## Crystals of space group R3m: calculated Fermi velocity and mean nearest-neighbour distance

Calculated values of Fermi velocity and mean nearest-neighbour distance are reported here for 10 crystals of space group R3m. They were obtained with CP2K 2026.2 at the LDA level. The mean atomic mass listed in the table is not a calculated quantity but follows directly from the chemical formula.

| crystal | mean Fermi velocity (×10⁵ m/s) | mean atomic mass (u) | mean nearest-neighbour distance (Å) |
|---|---|---|---|
| VGeBC | 2.39 | 37 | 1.94 |
| TiN | 2.85 | 31 | 2.06 |
| Ga2AsN | 4.84 | 57 | 2.08 |
| In2AsN | 3.87 | 80 | 2.28 |
| ZnCoAsBr | 3.64 | 70 | 2.30 |
| ScCuAsCl | 2.69 | 55 | 2.42 |
| InBBi2 | 6.94 | 136 | 2.51 |
| ZrSeS | 1.92 | 67 | 2.59 |
| SiPbBi2 | 6.65 | 163 | 2.79 |
| YBiTeSe | 4.74 | 126 | 2.95 |

Across the table, the Fermi velocity is highest for InBBi2 (6.94 ×10⁵ m/s) and lowest for ZrSeS (1.92 ×10⁵ m/s). There is a broad tendency for the Fermi velocity to increase with the mean atomic mass: entries with a higher mean atomic mass mostly show a higher Fermi velocity.

A comparison of ZrSeS and TiN runs against this tendency. ZrSeS has the higher mean atomic mass of the two (67 u against 31 u), while its Fermi velocity (1.92 ×10⁵ m/s) is lower than that of TiN (2.85 ×10⁵ m/s). Averaged over the 3 crystals that contain bismuth, the Fermi velocity is 6.11 ×10⁵ m/s. For the other crystals the average is 3.17 ×10⁵ m/s.